The net spin moment per atom and volume per atom of crystals of four elements

The table lists the calculated net spin moment per atom and volume per atom of 18 crystals of four elements, obtained at the PBE level with VASP.

```
crystal	net moment per atom (μB)	volume per atom (Å³)
Na3MnInTl (C222_1)	0.000	27.9
Zr2HfVS8 (C2/m)	0.083	22.3
ZnCo2Ni2Sn11 (P2/m)	0.000	22.3
KGdIr2S6 (P4/mmm)	0.654	20.5
Ba2CrCuF8 (Fmmm)	0.380	17.4
FeRh4Ge2Sn (Pbam)	0.333	15.2
Sr2LaFeO6 (R-3)	0.300	14.2
BaCaRuO4 (I4mm)	0.124	14.2
Ti3Zn2CrC (Fd-3m)	0.284	13.9
In2NiIr5C2 (P4/mbm)	0.000	13.6
HfRuPb2O6 (P4/mmm)	0.178	13.5
TiMn2Ir5C2 (P4/mbm)	0.000	13.2
Al2CoCuRu2 (Cmmm)	0.255	12.9
Mg2NiIr5C2 (P4/mbm)	0.000	12.7
Y2Mn11Co6C3 (R-3m)	0.603	11.9
MnFeCoNi (Pmmn)	1.913	11.6
Zn2Co9Ni3P7 (P-6)	0.000	11.5
Ti2Cr2WB5 (R-3m)	0.016	10.3
```

The volume per atom ranged from 10.3 Å³ for Ti2Cr2WB5 to 27.9 Å³ for Na3MnInTl. There was no obvious pattern connecting the net spin moment per atom to the volume per atom in this set. Calculations with PBE tend to produce slightly too large volumes, which makes the densities come out slightly low.